This table holds calculated outward shift of the neighbours and defect formation energy for 8 point defects in crystals that contain oxygen. The calculations used SevenNet-l3i5 as implemented in SevenNet.

| crystal | crystal structure | defect | mean outward shift of neighbours (Å) | defect formation energy (eV) |
|---|---|---|---|---|
| Zr3TiO8 | I-42m | O vacancy (3-fold site), cell of 23 atoms | 0.006 | 5.8 |
| BaNaCeAsO6 | F-43m | Na-on-Ce antisite, cell of 40 atoms | 0.067 | 9.0 |
| MgTiO3 | C2/m | O vacancy (4-fold site), cell of 29 atoms | 0.123 | 5.5 |
| SiGeSn2O8 | C2/m | Si-on-Sn antisite, cell of 36 atoms | -0.199 | -2.3 |
| MgZnO2 | C2/m | O vacancy (next to 4 Mg and 2 Zn), cell of 23 atoms | -0.033 | 5.6 |
| AlGa3O6 | Cm | Ga vacancy (site 1 of 3), cell of 29 atoms | 0.198 | 9.1 |
| Ti3NbO8 | Cmmm | Ti vacancy (site 1 of 2), cell of 23 atoms | 0.175 | 9.4 |
| MgCd4O5 | Immm | Mg-on-Cd antisite (site 2 of 2), cell of 30 atoms | -0.150 | -2.9 |

The Ga vacancy in AlGa3O6 has the largest outward shift of the neighbours in the table (0.198 Å), and the Si-on-Sn antisite in SiGeSn2O8 has the smallest outward shift of the neighbours (-0.199 Å). Where the defect formation energy is higher, the outward shift of the neighbours is usually larger too. One case against the trend: for the O vacancy in Zr3TiO8 the defect formation energy is 5.8 eV and the outward shift of the neighbours is 0.006 Å, for the O vacancy in MgTiO3 the defect formation energy is 5.5 eV and the outward shift of the neighbours is 0.123 Å. The higher defect formation energy here comes with the smaller outward shift of the neighbours. The mean outward shift of the neighbours is 0.101 Å among the 3 crystals that contain titanium and -0.023 Å among the others.

Neutral defects only. The reference for exchanged atoms is the pure elements.